This table covers 19 crystals that contain arsenic. For each crystal it gives the estimated Vickers hardness, Poisson's ratio and band gap. The values come from calculations with PBEsol, run in Quantum ESPRESSO 7.5.

\begin{tabular}{lrrr}
\hline
crystal & estimated Vickers hardness (GPa) & Poisson's ratio & band gap (eV) \\
\hline
GaIn3As3N (Pmm2) & 4.3 & 0.3212 & 0.00 \\
In7As6P (R3m) & 4.1 & 0.2974 & 0.00 \\
In3AsP2 (I-4m2) & 4.6 & 0.2974 & 0.20 \\
In3BAs4 (P-43m) & 4.9 & 0.2927 & 0.00 \\
AlIn4As5 (I-4m2) & 4.3 & 0.2920 & 0.00 \\
AlIn2AsP2 (Cm) & 5.2 & 0.2865 & 0.87 \\
Ga2In4As3P3 (P3m1) & 4.8 & 0.2855 & 0.00 \\
Al2GaAs2N (I-4m2) & 7.3 & 0.2812 & 0.00 \\
Al3InAs4 (P-43m) & 5.4 & 0.2774 & 1.28 \\
GaInAsP (Pmm2) & 5.5 & 0.2733 & 0.25 \\
Al3As2P (I-4m2) & 6.3 & 0.2707 & 1.33 \\
Al5As4P (R3m) & 6.2 & 0.2687 & 1.27 \\
AlGa2InAsP3 (Pm) & 6.4 & 0.2664 & 0.95 \\
Ga4SbAs2P (R3m) & 5.6 & 0.2621 & 0.00 \\
Ga3As2N (Cmc2\_1) & 8.3 & 0.2603 & 0.67 \\
GaAlAs2 (I-42d) & 6.2 & 0.2576 & 1.16 \\
Al2BAs2P (I-4m2) & 8.2 & 0.2535 & 0.64 \\
B4AsPN2 (P-42m) & 29.3 & 0.1573 & 0.00 \\
B4AsP3 (I-42m) & 23.2 & 0.1403 & 1.08 \\
\hline
\end{tabular}

The table shows a tendency. The estimated Vickers hardness mostly falls as the Poisson's ratio grows. Compare Al2GaAs2N with Ga4SbAs2P. The Poisson's ratio is higher for Al2GaAs2N (0.2812 against 0.2621). The estimated Vickers hardness is higher for Al2GaAs2N (7.3 GPa against 5.6 GPa). This runs against the tendency. The highest Poisson's ratio belongs to GaIn3As3N. The lowest Poisson's ratio belongs to B4AsP3. The mean Poisson's ratio is 0.2109 for the 4 crystals that contain boron. It is 0.2798 for all other crystals.